The 11 crystals that contain silicon in the following table were each treated with LDA in CP2K, and the table shows the calculated effective hole mass, minimum direct gap and mean nearest-neighbour distance.

```json
[
  {"crystal": "CdSiAs2 (I-42d)", "hole mass (mₑ)": 0.1, "minimum direct gap (eV)": 0.65, "mean nearest-neighbour distance (Å)": 2.4168},
  {"crystal": "Si5Ge7 (C2)", "hole mass (mₑ)": 0.3, "minimum direct gap (eV)": 0.97, "mean nearest-neighbour distance (Å)": 2.3877},
  {"crystal": "Si9Ge (I-4)", "hole mass (mₑ)": 0.2, "minimum direct gap (eV)": 1.20, "mean nearest-neighbour distance (Å)": 2.3367},
  {"crystal": "Si13Sn (R3)", "hole mass (mₑ)": 0.2, "minimum direct gap (eV)": 1.38, "mean nearest-neighbour distance (Å)": 2.3428},
  {"crystal": "TiSiO4 (P-42_1m)", "hole mass (mₑ)": 1.8, "minimum direct gap (eV)": 1.46, "mean nearest-neighbour distance (Å)": 1.7910},
  {"crystal": "Si2C3 (I-4m2)", "hole mass (mₑ)": 0.6, "minimum direct gap (eV)": 1.59, "mean nearest-neighbour distance (Å)": 1.7977},
  {"crystal": "Si5PbC6 (P3m1)", "hole mass (mₑ)": 0.6, "minimum direct gap (eV)": 2.26, "mean nearest-neighbour distance (Å)": 1.8831},
  {"crystal": "ZrSi3O8 (Cmmm)", "hole mass (mₑ)": 1.7, "minimum direct gap (eV)": 2.70, "mean nearest-neighbour distance (Å)": 1.8006},
  {"crystal": "ZnSiN2 (R-3m)", "hole mass (mₑ)": 0.7, "minimum direct gap (eV)": 2.85, "mean nearest-neighbour distance (Å)": 1.9708},
  {"crystal": "Mg2SiGeN4 (Pc)", "hole mass (mₑ)": 1.4, "minimum direct gap (eV)": 3.92, "mean nearest-neighbour distance (Å)": 1.8443},
  {"crystal": "SiO2 (Fddd)", "hole mass (mₑ)": 2.2, "minimum direct gap (eV)": 7.17, "mean nearest-neighbour distance (Å)": 1.6013}
]
```

At the top of the range for minimum direct gap is SiO2, with 7.17 eV. At the bottom is CdSiAs2, with 0.65 eV. On the whole, the minimum direct gap is larger where the effective hole mass is larger. The trend does not hold everywhere. Compare TiSiO4 and ZnSiN2, with an effective hole mass of 1.8 mₑ and 0.7 mₑ respectively. Although TiSiO4 has the larger effective hole mass, its minimum direct gap of 1.46 eV is smaller than the 2.85 eV found for ZnSiN2. Averaged over the 3 crystals that contain oxygen, the minimum direct gap is 3.78 eV. The remaining crystals average 1.85 eV.